The change in volume per atom, density of states near the Fermi level and distance to the site's neighbours of point defects in crystals that contain silicon from calculation

For each of 10 point defects in crystals that contain silicon, the table gives the change in volume per atom, density of states near the Fermi level and distance to the site's neighbours as calculated with PBEsol in the unnamed code.

```
crystal    crystal structure                      defect  change in volume (%)  DOS within 0.4 eV of the Fermi level (states/eV per atom)  mean distance to neighbours (Å)
W2Mo3Si3                Ibam                    8.33% Bi                 3.081                                                        0.6                           2.7058
HfTiSi4                 F222  Bi-doped, cell of 36 atoms                 2.504                                                        0.3                           2.9757
NiPdSiGe                  Pm  Pb-doped, cell of 32 atoms                 2.449                                                        0.3                           2.7382
TaNbWSi6                  P2  In-doped, cell of 36 atoms                 1.807                                                        0.3                           2.8746
LaPt2Si2                Cmme  Ga-doped, cell of 30 atoms                 0.673                                                        0.5                           2.5732
Si2Ge2SnC                 Cm   N-doped, cell of 36 atoms                -0.181                                                        0.2                           1.8873
PtSi                    Pnma                    6.25% Cu                -0.658                                                        0.3                           2.6173
Ti2MoSi2              P4/mbm  Cr-doped, cell of 30 atoms                -0.758                                                        0.5                           2.4896
V3Si                   Pm-3n                    16.7% Cr                -2.218                                                        1.1                           2.6762
Si3Ge4Sn                  Cm   B-doped, cell of 32 atoms                -2.792                                                        0.1                           2.1734
```

Of the crystals in the table, W2Mo3Si3 with 8.33% Bi has the largest change in volume per atom, at 3.081 %, and B-doped Si3Ge4Sn has the smallest change in volume per atom, at -2.792 %. Where the change in volume per atom is larger, the distance to the site's neighbours is mostly larger too. An exception to this is N-doped Si2Ge2SnC. Its change in volume per atom (-0.181 %) is larger than that of V3Si with 16.7% Cr (-2.218 %), yet its distance to the site's neighbours (1.8873 Å) is smaller than the 2.6762 Å of V3Si with 16.7% Cr.